Crystals that contain indium, calculated density of states near the Fermi level and formation energy

For 10 crystals that contain indium, the density of states near the Fermi level and formation energy were calculated with r2SCAN in the unnamed code. The values are given below.

```json
[
  {"crystal": "GaInAs2", "structure": "R-3m", "DOS within 0.2 eV of the Fermi level (states/eV per atom)": 0.531, "formation energy (eV/atom)": -0.088},
  {"crystal": "AlIn3", "structure": "P4/mmm", "DOS within 0.2 eV of the Fermi level (states/eV per atom)": 0.467, "formation energy (eV/atom)": 0.107},
  {"crystal": "In6Ni", "structure": "P4/mmm", "DOS within 0.2 eV of the Fermi level (states/eV per atom)": 0.467, "formation energy (eV/atom)": -0.025},
  {"crystal": "In3Te2S", "structure": "I4/mmm", "DOS within 0.2 eV of the Fermi level (states/eV per atom)": 0.419, "formation energy (eV/atom)": -0.414},
  {"crystal": "LaInCu2", "structure": "Heusler", "DOS within 0.2 eV of the Fermi level (states/eV per atom)": 0.366, "formation energy (eV/atom)": -0.295},
  {"crystal": "Al7In", "structure": "P4/mmm", "DOS within 0.2 eV of the Fermi level (states/eV per atom)": 0.362, "formation energy (eV/atom)": 0.092},
  {"crystal": "In4AuPd", "structure": "P4/mmm", "DOS within 0.2 eV of the Fermi level (states/eV per atom)": 0.315, "formation energy (eV/atom)": -0.399},
  {"crystal": "In3SbTe2", "structure": "Immm", "DOS within 0.2 eV of the Fermi level (states/eV per atom)": 0.280, "formation energy (eV/atom)": -0.311},
  {"crystal": "InCuAu2", "structure": "P-6m2", "DOS within 0.2 eV of the Fermi level (states/eV per atom)": 0.268, "formation energy (eV/atom)": 0.030},
  {"crystal": "In2AuBiSe2", "structure": "I-4m2", "DOS within 0.2 eV of the Fermi level (states/eV per atom)": 0.085, "formation energy (eV/atom)": -0.226}
]
```

In this set, the density of states near the Fermi level and the formation energy appear unrelated.